Here are 8 crystals of two elements, each with its degree of spin polarisation near the Fermi level and Debye temperature as calculated using PBEsol in VASP 6.6.1.

| crystal | structure | degree of spin polarisation (%) | elastic Debye temperature (K) |
|---|---|---|---|
| Ni3Pd | Cmmm | 79 | 449.16 |
| MnRh | CsCl type | 76 | 437.98 |
| Ni3Ir | Pmm2 | 37 | 396.73 |
| FePd | WC type | 68 | 380.36 |
| NiPd | P-3m1 | 74 | 338.27 |
| GdPt3 | Cu3Au type | 3 | 272.89 |
| ZrV | CsCl type | 14 | 268.34 |
| EuSe | rock salt | 94 | 248.28 |

The degree of spin polarisation near the Fermi level spans the range from 3 % for GdPt3 to 94 % for EuSe. Knowing the Debye temperature of a crystal in this table tells one little about its degree of spin polarisation near the Fermi level.